For 11 crystals of three elements, the volume per atom, density of states near the Fermi level and formation energy given below were obtained from BEEF-vdW calculations performed with VASP 6.6.1.

| crystal | structure | volume per atom (Å³) | DOS within 0.2 eV of the Fermi level (states/eV per atom) | formation energy (eV/atom) |
|---|---|---|---|---|
| InBSb2 | P3m1 | 27.06 | 0.279 | 0.4643 |
| WSiC2 | P6_3mc | 11.78 | 0.377 | 0.2844 |
| Nb3Co2Cu | P4/mmm | 14.56 | 1.059 | 0.0069 |
| Ag4TeSe5 | I4/m | 23.22 | 0.569 | -0.0254 |
| TaPt2Mo5 | P-4m2 | 16.13 | 1.141 | -0.1431 |
| FeNiP | P-62m | 11.02 | 0.672 | -0.4411 |
| TiV2Si6 | C222 | 13.11 | 0.346 | -0.4861 |
| TiTa3Si2 | Fmm2 | 16.01 | 0.627 | -0.6027 |
| PtIrSi2 | Pmc2_1 | 14.99 | 0.158 | -0.6765 |
| Ca3InO | Pm-3m | 23.92 | 0.673 | -1.4323 |
| Ba2NbO4 | I4/mmm | 16.54 | 0.446 | -2.8600 |

Within this set, the formation energy does not vary in any consistent way with the volume per atom. The formation energy is highest for InBSb2 (0.4643 eV/atom) and lowest for Ba2NbO4 (-2.8600 eV/atom).